Computed minimum optical phonon frequency and maximum zone-centre phonon frequency without LO shift of crystals that contain gold

I ran r2SCAN calculations in the unnamed code for 8 crystals that contain gold, and the table gives their minimum optical phonon frequency and maximum zone-centre phonon frequency without LO shift. I did not calculate the mean atomic mass. It comes directly from the chemical formula.

```
crystal            min. optical phonon at Γ (cm⁻¹)  mean atomic mass (u)  max. phonon at Γ, no LO shift (cm⁻¹)
LiAuF6 (R-3)                                125.71                  39.7                                   627
Zn2AgAu (Heusler)                            96.57                 108.9                                   149
InNi2Au (P4/mmm)                             98.66                 107.3                                   222
AlCuAu2 (I-4m2)                              79.24                 121.1                                   219
Ta3Au (Pm-3n)                                78.45                 185.0                                   227
CuAu3Sn4 (P-3m1)                             40.00                 141.2                                   209
AlCu2Au (Heusler)                           152.76                  87.8                                   240
Zr2Au (I4/mmm)                               86.72                 126.5                                   217
```

In this set, AlCu2Au has the highest minimum optical phonon frequency and CuAu3Sn4 the lowest minimum optical phonon frequency, with values of 152.76 cm⁻¹ and 40.00 cm⁻¹. Where the mean atomic mass is higher, the minimum optical phonon frequency is mostly lower. The tendency does not hold for Ta3Au and CuAu3Sn4. With 185.0 u against 141.2 u, Ta3Au has the higher mean atomic mass, but its minimum optical phonon frequency, 78.45 cm⁻¹, is higher than that of CuAu3Sn4, 40.00 cm⁻¹.